**Table of substitution energy and density of states near the Fermi level for tellurium-doped crystals**

Each row gives the substitution energy and density of states near the Fermi level of one of 13 tellurium-doped crystals, as calculated with PBE in GPAW 26.7.0.

<table>
<tr><th>crystal</th><th>crystal structure</th><th>defect</th><th>substitution energy (eV)</th><th>DOS within 0.4 eV of the Fermi level (states/eV per atom)</th></tr>
<tr><td>Al3AsN2</td><td>Imm2</td><td>Te-doped, cell of 30 atoms</td><td>1.119</td><td>0.1</td></tr>
<tr><td>Ga3Sb2As</td><td>P3m1</td><td>Te-doped, cell of 24 atoms</td><td>0.082</td><td>0.1</td></tr>
<tr><td>GaIn2SbAs2</td><td>P3m1</td><td>Te-doped, cell of 24 atoms</td><td>0.119</td><td>0.1</td></tr>
<tr><td>Y2C2IBr</td><td>–</td><td>Te-doped, sheet, cell of 24 atoms</td><td>1.626</td><td>0.3</td></tr>
<tr><td>YCI</td><td>–</td><td>Te-doped, sheet, cell of 24 atoms</td><td>1.097</td><td>0.3</td></tr>
<tr><td>Nb4AsP3</td><td>Pmm2</td><td>Te-doped, cell of 32 atoms</td><td>1.293</td><td>0.3</td></tr>
<tr><td>Ir2P</td><td>antifluorite</td><td>Te-doped, cell of 24 atoms</td><td>2.920</td><td>0.3</td></tr>
<tr><td>Ca3Hg3As2P</td><td>P3</td><td>Te-doped, cell of 27 atoms</td><td>-0.322</td><td>0.3</td></tr>
<tr><td>MoP</td><td>WC type</td><td>Te-doped, −0.8% biaxial strain in the (0001) plane, cell of 36 atoms</td><td>3.220</td><td>0.4</td></tr>
<tr><td>Na2Re2AsP</td><td>P4mm</td><td>Te-doped, +3% biaxial strain in the (001) plane, cell of 24 atoms</td><td>1.073</td><td>0.5</td></tr>
<tr><td>NiAsSe</td><td>P2_13</td><td>Te-doped, cell of 24 atoms</td><td>0.408</td><td>0.5</td></tr>
<tr><td>PdSe2</td><td>Pa-3</td><td>Te-doped, cell of 24 atoms</td><td>-0.006</td><td>0.6</td></tr>
<tr><td>PdS2</td><td>Pa-3</td><td>Te-doped, cell of 24 atoms</td><td>0.213</td><td>0.6</td></tr>
</table>

Knowing the substitution energy of a crystal in this table says little about its density of states near the Fermi level. Substitution energy ranges from -0.322 eV for Te-doped Ca3Hg3As2P to 3.220 eV for Te-doped MoP. For the 5 crystals that contain phosphorus, the mean substitution energy is 1.637 eV, against 0.582 eV for the others. The energies are for neutral defects, with the pure elements as the source and sink of atoms.